The table below lists the density of states near the Fermi level and density of 15 crystals that contain nickel, calculated with PBEsol in VASP.

```
crystal      structure  DOS within 0.2 eV of the Fermi level (states/eV per atom)  density (g/cm³)
Fe2Ni4PtIr        Pmm2                                                       1.02            12.89
Ni3IrRu4          Fmm2                                                       1.26            12.86
In2NiAuPd2        P3m1                                                       0.43            12.14
CoNiRu            C2/m                                                       1.38            10.58
Ti4FeNiIr2        R-3m                                                       0.81            10.39
Co2NiRu          P-6m2                                                       1.19            10.25
Cd3Ni       Cu3Au type                                                       0.42             9.58
Ni2Pd2SiGe       P-6m2                                                       0.56             9.29
Mn3Ni3Sn2         P4mm                                                       0.69             9.07
Y2NiRu3           R-3m                                                       0.71             9.01
NiGe              R-3m                                                       0.67             8.52
TiNi2Sb       P6_3/mmc                                                       0.73             8.33
V6NiGe            Pm-3                                                       1.62             7.16
NiS                R3m                                                       0.48             5.71
NaNiTe2           C2/c                                                       0.74             5.58
```

At the top of the range in density sits Fe2Ni4PtIr with 12.89 g/cm³, and at the bottom NaNiTe2 with 5.58 g/cm³. We see no clear connection between the density of states near the Fermi level and the density among these crystals.